Calculations with PBE in VASP give the density, mean nearest-neighbour distance and formation energy of the 12 crystals of space group I4/mmm shown in the table. The mean atomic mass follows from the formula alone and is not computed.

| crystal | density (g/cm³) | mean nearest-neighbour distance (Å) | formation energy (eV/atom) | mean atomic mass (u) |
|---|---|---|---|---|
| NaLi2Si | 1.56 | 2.8230 | -0.075 | 16.2 |
| TiMn4Al8 | 4.42 | 2.5365 | -0.293 | 37.2 |
| TiAl2Ni | 4.70 | 2.6412 | -0.320 | 40.1 |
| Ni2Ir3Si10 | 7.33 | 2.4069 | -0.462 | 65.0 |
| Hg2MoO4 | 8.72 | 2.1422 | -0.972 | 80.2 |
| Li2InPb | 6.54 | 3.0007 | -0.274 | 84.0 |
| YFe2Sb2 | 7.06 | 2.7535 | -0.216 | 88.8 |
| SrAg2As2 | 6.62 | 2.8168 | -0.461 | 90.6 |
| Ga2In3 | 6.66 | 3.0865 | 0.019 | 96.8 |
| CoNi2Sn6 | 8.00 | 2.7024 | -0.145 | 98.7 |
| ZrAg2 | 8.84 | 2.9163 | -0.062 | 102.3 |
| LaMnPb2 | 9.09 | 3.1145 | -0.180 | 152.1 |

The largest mean nearest-neighbour distance in the table belongs to LaMnPb2, with 3.1145 Å. The smallest belongs to Hg2MoO4, with 2.1422 Å. A larger mean nearest-neighbour distance mostly goes with a higher formation energy in this table. Compare Li2InPb and CoNi2Sn6: the mean nearest-neighbour distance is 3.0007 Å for Li2InPb and 2.7024 Å for CoNi2Sn6, so Li2InPb has the larger mean nearest-neighbour distance. Its formation energy, however, is lower: -0.274 eV/atom against -0.145 eV/atom.